Volume per atom and net spin moment per atom of crystals of four elements

The table below lists the volume per atom and net spin moment per atom of 10 crystals of four elements, as calculated with PBE+U in VASP 6.6.1. Mean atomic masses are fixed by the chemical formula and therefore require no calculation. Not every crystal considered here is necessarily one that can be made, because calculations of this kind do not show this, and some exist only on paper.

| crystal | structure | volume per atom (Å³) | net moment per atom (μB) | mean atomic mass (u) |
|---|---|---|---|---|
| MnCrP2O8 | P2_1/m | 11.6 | 0.6 | 25 |
| V2Mn2O3F9 | P1 | 13.6 | 0.6 | 27 |
| Cr4Co3CuO12 | R3 | 10.1 | 0.8 | 32 |
| RbK2CrF6 | Fm-3m | 19.1 | 0.3 | 33 |
| CaFeGeO4 | Pnma | 13.6 | 0.0 | 33 |
| Ni2CuAgO4 | P6_3/mmc | 11.5 | 0.2 | 44 |
| GaCd2NiO5 | Ima2 | 12.2 | 0.1 | 48 |
| Sr2FeSn2O7 | P-42_1m | 17.6 | 0.0 | 48 |
| Cs2RbCo2F7 | Fmmm | 17.6 | 0.0 | 50 |
| VTlCoO4 | Cm | 12.6 | 0.0 | 54 |

As a rule, those crystals whose net spin moment per atom is larger have a mean atomic mass that is lower. An exception is GaCd2NiO5 compared with CaFeGeO4. Its net spin moment per atom is larger: 0.1 μB versus 0.0 μB. Its mean atomic mass is higher: 48 u versus 33 u. Splitting the table into the 3 crystals that contain chromium and the remainder gives mean net spin moments per atom of 0.6 μB and 0.1 μB, respectively.